For 16 crystals that contain cadmium, the Young's modulus and bulk modulus were calculated with MACE-MPA-0, using MACE. The table collects the results.

| crystal | structure | Young's modulus (GPa) | bulk modulus (GPa) |
|---|---|---|---|
| Cd3Hg2Te3Se2 | R3m | 34.5 | 35 |
| MgZn2CdTe4 | Cm | 42.0 | 40 |
| Al2Cd3HgPd2 | Pm | 50.3 | 55 |
| MgZnCd2S4 | P222_1 | 52.5 | 56 |
| Mg2CdAu | Heusler | 45.9 | 58 |
| MgCdSn2O6 | Cm | 71.3 | 66 |
| ZnIn4CdS8 | F-43m | 64.7 | 67 |
| Mg2ZnCdS2O2 | Pm | 72.0 | 72 |
| CaZn5CdNi5 | P3m1 | 104.7 | 88 |
| CdAgAsO4 | Cmcm | 68.6 | 89 |
| Cd2HgO3 | R-3m | 50.1 | 92 |
| MgCd2N2 | I4/mmm | 62.9 | 96 |
| Zn2Cd3CuO6 | P3m1 | 58.1 | 103 |
| BaCd3O4 | Pm-3m | 126.2 | 109 |
| Al2CdSO3 | R-3m | 121.8 | 141 |
| ZnGa2In2CdO8 | Pm | 126.5 | 142 |

The highest Young's modulus belongs to ZnGa2In2CdO8 (126.5 GPa), the lowest Young's modulus to Cd3Hg2Te3Se2 (34.5 GPa). Crystals with a higher Young's modulus mostly have a higher bulk modulus as well. MgCdSn2O6 and Cd2HgO3 go against the tendency. With 71.3 GPa against 50.1 GPa, the Young's modulus of MgCdSn2O6 is higher, while its bulk modulus, 66 GPa, is lower than that of Cd2HgO3, 92 GPa. A mean Young's modulus of 45.0 GPa holds for the 3 crystals that contain mercury, against 78.2 GPa for the rest.